## Table of minimum optical phonon frequency, lattice parameter a and maximum zone-centre phonon frequency without LO shift: crystals of the NiAs type

This page collects calculated values of minimum optical phonon frequency, lattice parameter a and maximum zone-centre phonon frequency without LO shift for 13 crystals of the NiAs type. All calculations were carried out in the chgnet package with CHGNet 0.3.0.

```
crystal  min. optical phonon at Γ (cm⁻¹)  a (Å)  max. phonon at Γ, no LO shift (cm⁻¹)
AuSn                                  13   4.38                                 87.19
PtBi                                 −54   4.37                                116.21
CuSn                                  64   4.21                                192.61
RhBi                                  46   4.17                                142.20
IrSn                                  31   4.07                                128.22
CoSn                                  87   3.99                                154.29
RhSn                                  66   3.99                                137.58
NiAs                                  48   3.65                                193.97
MnS                                  −74   3.60                                179.42
NiS                                 −151   3.44                                127.38
FeS                                 −143   3.32                                275.07
NbS                                  −63   3.24                                260.87
NbN                                  114   3.03                                410.35
```

- Taken as a whole, the entries with a larger lattice parameter a show a lower maximum zone-centre phonon frequency without LO shift in most cases.
- A case that does not fit is the comparison of CuSn (lattice parameter a 4.21 Å, maximum zone-centre phonon frequency without LO shift 192.61 cm⁻¹) with NiS (lattice parameter a 3.44 Å, maximum zone-centre phonon frequency without LO shift 127.38 cm⁻¹), where the larger lattice parameter a is accompanied by a higher maximum zone-centre phonon frequency without LO shift.
- The maximum zone-centre phonon frequency without LO shift is highest for NbN and lowest for AuSn, with values of 410.35 cm⁻¹ and 87.19 cm⁻¹ respectively.

Negative entries in the phonon frequency table should be read as imaginary frequencies, and they indicate that the structure is not stable in this form.